We collect here the band gap and mean nearest-neighbour distance of 9 sheets that contain selenium. RPBE+D3 calculations in GPAW 26.7.0 provide every value.

\begin{tabular}{lrrr}
\hline
crystal & form & band gap (eV) & mean nearest-neighbour distance (Å) \\
\hline
Bi2Te2Se & single layer & 1.1 & 3.04 \\
SnSeS & single layer & 1.0 & 2.66 \\
GeSeS & single layer & 0.2 & 2.50 \\
GeSnSe2S2 & single layer & 0.5 & 2.54 \\
GeSn3Se4S4 & single layer & 0.6 & 2.58 \\
InSbTe2Se & single layer & 0.6 & 2.95 \\
Ge3SnSe4S4 & single layer & 0.3 & 2.53 \\
SnSe2 & 2 layers & 0.7 & 2.75 \\
SbAsTe2Se & single layer & 0.7 & 2.90 \\
\hline
\end{tabular}

Bi2Te2Se has the largest band gap in the table, 1.1 eV, and GeSeS the smallest, 0.2 eV. The mean nearest-neighbour distance and the band gap mostly rise together in this table. Compare InSbTe2Se with SnSeS: the mean nearest-neighbour distance of InSbTe2Se, 2.95 Å, exceeds that of SnSeS, 2.66 Å, yet the band gap of InSbTe2Se, 0.6 eV, is smaller than the 1.0 eV of SnSeS. A mean band gap of 0.4 eV characterizes the 4 crystals that contain germanium, while the remaining crystals average 0.8 eV.